Table of calculated substitution energy and density of states near the Fermi level for calcium-doped crystals

For 11 calcium-doped crystals, the substitution energy and density of states near the Fermi level were calculated with PBEsol. The calculations were performed with the unnamed plane-wave code, and the results are collected in the table.

| crystal | crystal structure | defect | substitution energy (eV) | DOS within 0.4 eV of the Fermi level (states/eV per atom) |
|---|---|---|---|---|
| BaPtSi3 | I4mm | Ca-doped, cell of 25 atoms | 0.030 | 0.31 |
| La2Zn17 | R-3m | Ca-doped, cell of 38 atoms | 0.866 | 0.28 |
| WSi2 | I4/mmm | Ca-doped, cell of 27 atoms | 3.342 | 0.20 |
| IrO2 | P4_2/mnm | Ca-doped, cell of 24 atoms | -3.265 | 0.53 |
| SrRuO3 | Imma | Ca-doped, cell of 30 atoms | 0.072 | 0.54 |
| Sr6TaO8 | Fm-3m | Ca-doped, cell of 30 atoms | -0.184 | 0.30 |
| Y4ScAs5 | I4/m | Ca-doped, cell of 40 atoms | 0.672 | 0.17 |
| Ba2Nb5O9 | P4/mmm | Ca-doped, cell of 32 atoms | 0.901 | 0.20 |
| Au5Sn | R32 | Ca-doped, cell of 24 atoms | -1.730 | 0.30 |
| YB4 | P4/mbm | Ca-doped, cell of 40 atoms | 1.074 | 0.12 |
| YMgAg | P-62m | Ca-doped, cell of 27 atoms | 0.147 | 0.83 |

In general, a higher density of states near the Fermi level is accompanied by a lower substitution energy. This trend is not followed by Ca-doped YMgAg and Ca-doped Au5Sn. For Ca-doped YMgAg, the density of states near the Fermi level is 0.83 states/eV per atom and the substitution energy is 0.147 eV, while for Ca-doped Au5Sn they are 0.30 states/eV per atom and -1.730 eV. Thus the density of states near the Fermi level of Ca-doped YMgAg is higher, but its substitution energy is higher. Of the crystals listed, Ca-doped YMgAg has the highest density of states near the Fermi level (0.83 states/eV per atom) and Ca-doped YB4 the lowest density of states near the Fermi level (0.12 states/eV per atom).

Neutral defects were assumed throughout. The energies correspond to atoms being exchanged with the pure elements.